## Survey of formation energy and volume per atom in crystals that contain sulfur

Calculations with PBEsol in VASP gave the formation energy and volume per atom of the 13 crystals that contain sulfur shown below.

```
crystal             formation energy (eV/atom)  volume per atom (Å³)
LaAg2PS4 (C2/m)                          -0.62                  19.2
Li2InBiS4 (C2/m)                         -0.85                  19.5
ScInS3 (P6_3/mmc)                        -1.12                  22.7
NbS (I4_1md)                             -1.10                  15.1
AuIrS2 (R-3m)                            -0.35                  18.9
Na2Ni2CS (P4mm)                          -0.06                  17.1
ZnCu2SnSe2S2 (P1)                        -0.43                  21.0
Mn4Hg2SeS5 (P3m1)                        -0.29                  23.1
Ga4Ag2As2SeS3 (C2)                       -0.40                  22.1
Pb6TeSe2S3 (C2/m)                        -0.50                  27.8
LuAsS4 (I4_1/amd)                        -0.78                  23.2
CrS2 (Fd-3m)                             -0.56                  16.8
Cu3AgAs4S4 (Pm)                          -0.15                  19.8
```

No clear relation between formation energy and volume per atom is apparent in this table.